## Crystals that contain oxygen and their static permittivity and effective electron mass

Below are 8 crystals that contain oxygen with their static permittivity and effective electron mass. The values come from calculations with r2SCAN, run in the unnamed code. The mean atomic mass comes from the formula, not from the calculations.

| crystal | structure | mean atomic mass (u) | static relative permittivity | electron mass (mₑ) |
|---|---|---|---|---|
| Ba2CuO2F | R-3m | 65 | 11 | 1.16 |
| Ba2Cu2O3 | C2/m | 64 | 10 | 0.93 |
| LuYO3 | C2/m | 62 | 21 | 0.82 |
| TeSO6 | R-3 | 32 | 19 | 0.56 |
| SrAlGaGe2O8 | P3 | 35 | 9 | 0.43 |
| Be4Se3O | P-43m | 36 | 10 | 0.39 |
| Na6S5O | P31m | 26 | 8 | 0.38 |
| ZnSiO3 | R3c | 28 | 24 | 0.34 |

The mean atomic mass and the effective electron mass tend to rise together. A higher mean atomic mass mostly goes with a larger effective electron mass. Compare Be4Se3O and TeSO6. Be4Se3O has a higher mean atomic mass, 36 u against 32 u. Yet its effective electron mass is smaller, 0.39 mₑ against 0.56 mₑ. The largest value of the effective electron mass is 1.16 mₑ, for Ba2CuO2F. The smallest is 0.34 mₑ, for ZnSiO3.